### Sodium-doped crystals and their calculated maximum gap near the Fermi level and distance to the site's neighbours

Each of the 11 sodium-doped crystals in the table was calculated with PBEsol using the unnamed code, and the columns give their maximum gap near the Fermi level and distance to the site's neighbours.

| crystal | crystal structure | defect | max. gap near the Fermi level (eV) | mean distance to neighbours (Å) |
|---|---|---|---|---|
| KPd2O3 | R-3m | Na-doped, cell of 48 atoms | 0.233 | 2.6309 |
| Sc4C3 | I-43d | Na-doped, cell of 28 atoms | 0.278 | 2.4322 |
| ZnTe | wurtzite | Na-doped, cell of 36 atoms | 1.217 | 2.8676 |
| SrTiO3 | I4/mcm | Na-doped, cell of 40 atoms | 1.914 | 2.7821 |
| Mg2AlAgS4 | I-42m | Na-doped, cell of 40 atoms | 2.241 | 2.6418 |
| SiO2 | P3_221 | Na-doped, cell of 27 atoms | 2.461 | 2.2570 |
| CaGa2O4 | spinel | Na-doped, cell of 28 atoms | 2.716 | 2.1651 |
| Li2ScInO4 | I-4m2 | Na-doped, cell of 32 atoms | 2.899 | 2.2452 |
| SrSiO3 | cubic perovskite | Na-doped, cell of 40 atoms | 3.111 | 2.5728 |
| Mg2PN3 | Cmc2_1 | Na-doped, cell of 48 atoms | 3.519 | 2.2749 |
| SiN2 | Pa-3 | Na-doped, cell of 48 atoms | 4.549 | 2.1227 |

Of the crystals listed, Na-doped ZnTe has the largest distance to the site's neighbours, 2.8676 Å, and Na-doped SiN2 the smallest, 2.1227 Å. Crystals with a larger maximum gap near the Fermi level tend to have a smaller distance to the site's neighbours, although the trend is not without exceptions. An exception is found in Na-doped Mg2AlAgS4 and Na-doped Sc4C3, where the crystal with the larger maximum gap near the Fermi level, Na-doped Mg2AlAgS4 (2.241 eV against 0.278 eV), has the larger distance to the site's neighbours, 2.6418 Å against 2.4322 Å.